Crystals of space group Pmm2 and their calculated formation energy and mean nearest-neighbour distance

For 12 crystals of space group Pmm2, the table gives the formation energy and mean nearest-neighbour distance as obtained from PET-OMat-S calculations carried out with UPET 0.3.1. No calculation enters the mean atomic mass. It follows from the formula of each crystal.

| crystal | mean atomic mass (u) | formation energy (eV/atom) | mean nearest-neighbour distance (Å) |
|---|---|---|---|
| Pb6Te3Se2S | 151 | -0.466 | 3.09 |
| HgPbSeS | 130 | -0.251 | 2.74 |
| MnFePdPt | 103 | -0.199 | 2.69 |
| Hg4TeSeS2 | 134 | -0.135 | 2.66 |
| MnNi4PdPt2 | 98 | -0.121 | 2.59 |
| Fe2NiPd | 69 | -0.002 | 2.56 |
| Ta3Cr3Ga2 | 105 | 0.026 | 2.48 |
| MnCo3 | 58 | 0.042 | 2.46 |
| TaGaCd2P4 | 75 | -0.128 | 2.42 |
| CoPdSiGe | 67 | -0.292 | 2.40 |
| AlBSbAs | 59 | 0.161 | 2.31 |
| TaNb3CN3 | 64 | -0.849 | 2.20 |

There is a general tendency in the table for the mean nearest-neighbour distance to be larger when the mean atomic mass is higher. Ta3Cr3Ga2 and MnNi4PdPt2 go against this trend. Ta3Cr3Ga2 has the higher mean atomic mass of the two (105 u against 98 u), yet its mean nearest-neighbour distance, 2.48 Å, is smaller than that of MnNi4PdPt2, 2.59 Å. The largest mean nearest-neighbour distance in the table belongs to Pb6Te3Se2S (3.09 Å), the smallest to TaNb3CN3 (2.20 Å).